# Calculated static permittivity, elastic constant C11 and refractive index for crystals that contain strontium

Calculated static permittivity, elastic constant C11 and refractive index are given for 6 crystals that contain strontium. The calculations were done with LDA in VASP.

| crystal | structure | static relative permittivity | C11 (GPa) | long-wavelength refractive index |
|---|---|---|---|---|
| SrSe | rock salt | 11.3 | 120 | 2.4 |
| SrCaS2 | R-3m | 11.4 | 112 | 2.3 |
| SrMgO2 | R-3m | 15.5 | 192 | 2.0 |
| SrCdO2 | R-3m | 16.5 | 200 | 2.2 |
| SrCaO2 | R-3m | 16.6 | 204 | 2.0 |
| Sr2HfTiO6 | P4mm | 62.4 | 331 | 2.2 |

The elastic constant C11 ranges from 112 GPa for SrCaS2 to 331 GPa for Sr2HfTiO6. On the whole, the static permittivity is higher in crystals whose elastic constant C11 is higher. The trend is not without exceptions. SrSe is an exception. Its elastic constant C11 is higher than that of SrCaS2 (120 GPa against 112 GPa). Yet its static permittivity, 11.3, is lower than that of SrCaS2, 11.4.